Results for sheets that contain germanium: mean nearest-neighbour distance and band gap

The table below lists the mean nearest-neighbour distance and band gap of 10 sheets that contain germanium, as calculated with PBE in VASP.

```
crystal      mean nearest-neighbour distance (Å)  band gap (eV)
GePbTeC                                    2.288           0.00
Cu3GeSe4                                   2.462           0.00
Ge6Pb2Se5S3                                2.549           0.98
Ge3Pb5Se8                                  2.691           1.18
Y2Ge2S5                                    2.693           1.08
HfTiSiGeTe8                                2.715           0.55
GeSnTe3Se                                  2.770           0.00
GePb3Se4                                   2.799           0.94
GeSnTe4                                    2.878           0.00
GaGeBiTe4                                  2.913           0.00
```

Within this set of crystals, the band gap shows no evident dependence on the mean nearest-neighbour distance. Despite closely similar values of mean nearest-neighbour distance (2.691 Å for Ge3Pb5Se8, 2.715 Å for HfTiSiGeTe8), the band gap is 1.18 eV for Ge3Pb5Se8 and 0.55 eV for HfTiSiGeTe8.